**Crystals that contain niobium: formation energy, elastic constant C33, shear modulus and bulk modulus**

For 11 crystals that contain niobium, the formation energy, elastic constant C33, shear modulus and bulk modulus were calculated with PET-MAD-S 1.6 in UPET and are given below.

```json
[
  {"crystal": "TaNb2CN2", "structure": "P-6m2", "formation energy (eV/atom)": -1.09, "C33 (GPa)": 713.86, "shear modulus (GPa)": 196.75, "bulk modulus (GPa)": 266.54},
  {"crystal": "Nb2MoCN2", "structure": "P3m1", "formation energy (eV/atom)": -0.90, "C33 (GPa)": 668.37, "shear modulus (GPa)": 190.79, "bulk modulus (GPa)": 271.11},
  {"crystal": "Nb4CN2", "structure": "I-4m2", "formation energy (eV/atom)": -0.98, "C33 (GPa)": 403.49, "shear modulus (GPa)": 99.38, "bulk modulus (GPa)": 237.92},
  {"crystal": "NbP", "structure": "I4_1md", "formation energy (eV/atom)": -1.11, "C33 (GPa)": 240.51, "shear modulus (GPa)": 97.83, "bulk modulus (GPa)": 168.88},
  {"crystal": "NbAl3", "structure": "I4/mmm", "formation energy (eV/atom)": -0.47, "C33 (GPa)": 248.32, "shear modulus (GPa)": 94.87, "bulk modulus (GPa)": 121.98},
  {"crystal": "NbMoSiC", "structure": "R3m", "formation energy (eV/atom)": -0.31, "C33 (GPa)": 357.25, "shear modulus (GPa)": 85.61, "bulk modulus (GPa)": 220.08},
  {"crystal": "Nb4Ru2CN", "structure": "P-3m1", "formation energy (eV/atom)": -0.54, "C33 (GPa)": 404.79, "shear modulus (GPa)": 61.70, "bulk modulus (GPa)": 231.16},
  {"crystal": "TiNbB", "structure": "P3m1", "formation energy (eV/atom)": -0.32, "C33 (GPa)": 263.35, "shear modulus (GPa)": 60.48, "bulk modulus (GPa)": 141.71},
  {"crystal": "Ti3Nb2Al3", "structure": "P6_3/mcm", "formation energy (eV/atom)": -0.30, "C33 (GPa)": 178.57, "shear modulus (GPa)": 55.74, "bulk modulus (GPa)": 116.47},
  {"crystal": "HfNbGe2", "structure": "P4/mmm", "formation energy (eV/atom)": -0.39, "C33 (GPa)": 351.32, "shear modulus (GPa)": 54.29, "bulk modulus (GPa)": 141.35},
  {"crystal": "LiNbP2", "structure": "R-3m", "formation energy (eV/atom)": -0.69, "C33 (GPa)": 85.95, "shear modulus (GPa)": 33.12, "bulk modulus (GPa)": 66.46}
]
```

A higher elastic constant C33 mostly goes with a higher bulk modulus. Compare HfNbGe2 and NbP: elastic constant C33 351.32 GPa and 240.51 GPa, bulk modulus 141.35 GPa and 168.88 GPa. Despite the higher elastic constant C33, HfNbGe2 has the lower bulk modulus.